Lattice thermal conductivity at 300 K and volume per atom of crystals of space group P-3m1

The lattice thermal conductivity at 300 K and volume per atom shown below were computed for 6 crystals of space group P-3m1 using rev-vdW-DF2 in VASP 6.6.1.

```
crystal    lattice thermal conductivity at 300 K (W/(m K))  volume per atom (Å³)
BSe                                                  68.68                  16.4
HfSnSe2S2                                             6.30                  23.9
BS                                                  136.86                  13.8
BeS                                                  60.60                  15.7
BeTe                                                 17.89                  23.4
BTe                                                  41.26                  21.0
```

The volume per atom and the lattice thermal conductivity at 300 K broadly move in opposite directions: where the volume per atom is larger, the lattice thermal conductivity at 300 K is usually lower. An example of an exception is provided by BSe and BeS. The volume per atom is larger for BSe (16.4 Å³) than for BeS (15.7 Å³), but the lattice thermal conductivity at 300 K is higher for BSe, at 68.68 W/(m K) against 60.60 W/(m K).